**Work function and mean nearest-neighbour distance of films that contain aluminium from calculation**

Covered here: 8 films that contain aluminium, each with its work function and mean nearest-neighbour distance as calculated by LDA in GPAW.

| crystal | crystal structure | film | work function (eV) | mean nearest-neighbour distance (Å) |
|---|---|---|---|---|
| Na2AlSi2Sn(100) | – | 8 Å, Sn at the surface | 3.832 | 2.688 |
| Na2AlTlSi2(100) | – | 8 Å, Tl at the surface | 3.924 | 2.699 |
| Al2Ru(110) | antifluorite | 4.1 Å | 4.479 | 2.372 |
| Al4CuPt(100) | I422 | 6.0 Å | 4.546 | 2.474 |
| NbAlRu2(110) | P4/mmm | 4.3 Å | 4.789 | 2.537 |
| Al3CoAu(11-20) | P3m1 | 4.1 Å | 4.796 | 2.430 |
| AlAu2(110) | I4/mmm | 9.4 Å | 4.994 | 2.711 |
| AlP(11-20) | NiAs type | 5.4 Å | 5.587 | 2.383 |

Sorted by mean nearest-neighbour distance, the crystals fall in no recognizable order of work function.